# Distance to the site's neighbours and density of states near the Fermi level of point defects in crystals that contain titanium

Using VASP 6.6.1 and r2SCAN, the distance to the site's neighbours and density of states near the Fermi level were calculated for 13 point defects in crystals that contain titanium. The results are tabulated below.

| crystal | crystal structure | defect | mean distance to neighbours (Å) | DOS within 0.4 eV of the Fermi level (states/eV per atom) |
|---|---|---|---|---|
| TiMoC | I-4m2 | 10% N | 2.07 | 0.602 |
| TiMo3CN3 | P3m1 | 8.33% W | 2.12 | 0.471 |
| TiNbC2 | R-3m | V-doped, cell of 28 atoms | 2.16 | 0.329 |
| Ti5C2N3 | C2/m | 16.7% B | 2.17 | 0.289 |
| ZrHfTiN3 | P3m1 | 25% Sc | 2.26 | 0.331 |
| Hf2Ti2C3N | R3m | 16.7% B | 2.32 | 0.208 |
| ZrHf2TiN4 | P2/m | 25% O | 2.34 | 0.338 |
| TiBr3 | – | 16.7% Se, sheet | 2.40 | 0.144 |
| LaTi2O6 | I-42m | Sr-doped, cell of 36 atoms | 2.80 | 0.481 |
| TiGe2 | Fddd | 12.5% Ta | 2.80 | 0.326 |
| Ti4Si5Ge3 | C2 | 20% Sb | 2.80 | 0.312 |
| Ti3Sb | Pm-3n | 12.5% Ga | 2.85 | 1.388 |
| LaTi3Si4 | Pm | 25% Sb | 2.91 | 0.587 |

The distance to the site's neighbours and the density of states near the Fermi level appear to be unrelated for the crystals considered here. The highest density of states near the Fermi level in the table belongs to Ti3Sb with 12.5% Ga (1.388 states/eV per atom), and the lowest to TiBr3 with 16.7% Se (0.144 states/eV per atom).